Listed below are the mean nearest-neighbour distances of 19 crystals of space group Amm2, as calculated with PBE in the unnamed code. The mean atomic mass is taken from the formula of each crystal rather than from the calculations.

```
crystal      mean atomic mass (u)  mean nearest-neighbour distance (Å)
RbK3Ni2O4                   38.41                               2.1344
ZnPt3S5O                    82.69                               2.2478
MgZnCd2Te4                 103.11                               2.7609
Ti3Co2NiGe3                 59.78                               2.4703
ZrMoSi2Ge2                  64.77                               2.7464
SrHf2PbO6                   74.78                               2.1461
Zr2HfTaO8                   55.82                               2.0617
HfMoO5                      50.63                               1.9122
In4AsP3                     78.39                               2.5919
CsLaHf2O6                   72.48                               2.2143
Al3B3PN5                    17.87                               1.6261
Co9Cu                       59.39                               2.4795
NbMoO5                      38.41                               1.9053
V2PBr                       53.19                               2.4990
CrWSi2Ge2                   72.88                               2.5904
Al2B2AsP3                   30.43                               2.1407
NaScZr2O6                   34.64                               2.0391
ZrCo2WO8                    43.41                               1.8341
SnPN3                       38.34                               1.7355
```

The largest mean nearest-neighbour distance in the table belongs to MgZnCd2Te4, with 2.7609 Å, and the smallest to Al3B3PN5, with 1.6261 Å. In most cases, the crystal with the higher mean atomic mass also has the larger mean nearest-neighbour distance. ZnPt3S5O and ZrMoSi2Ge2 go against this tendency. With a mean atomic mass of 82.69 u, ZnPt3S5O is above ZrMoSi2Ge2 (64.77 u), while the mean nearest-neighbour distance of ZnPt3S5O, 2.2478 Å, is smaller than that of ZrMoSi2Ge2, 2.7464 Å.